### Table of electron affinity and ionisation energy for films that contain palladium

For each of the 9 films that contain palladium below, the electron affinity and ionisation energy were calculated with r2SCAN, using VASP. The crystal structures were relaxed beforehand with PBE.

| crystal | crystal structure | film | electron affinity (eV) | ionisation energy (eV) |
|---|---|---|---|---|
| Sr2PdO3(100) | Immm | 3.6 Å | 0.910 | 1.67 |
| Rb2PdC2(11-20) | P-3m1 | 10.9 Å | 0.968 | 2.28 |
| Pd2TeSe3(100) | P2_1 | 6.1 Å | 4.375 | 5.25 |
| PdSbTe(001) | P2_13 | 6.6 Å | 4.720 | 4.79 |
| CdPdO2(110) | Pmna | 3.5 Å | 4.766 | 5.64 |
| PdSbS(001) | P2_13 | 12.5 Å | 4.899 | 4.96 |
| PdAs2(001) | Pa-3 | 6.1 Å | 4.926 | 5.06 |
| PdSe2(010) | Pa-3 | 6.3 Å | 5.237 | 5.32 |
| K2PdCl6(111) | Fm-3m | 23.0 Å | 5.763 | 7.19 |

- K2PdCl6(111) has the largest electron affinity in the table, at 5.763 eV, while Sr2PdO3(100) has the smallest, at 0.910 eV.
- As a rule, though not always, a higher ionisation energy comes with a larger electron affinity.
- Compare Pd2TeSe3(100) and PdSbS(001): the ionisation energy is higher for Pd2TeSe3(100) (5.25 eV as opposed to 4.96 eV), yet the electron affinity of Pd2TeSe3(100) is smaller, at 4.375 eV against 4.899 eV.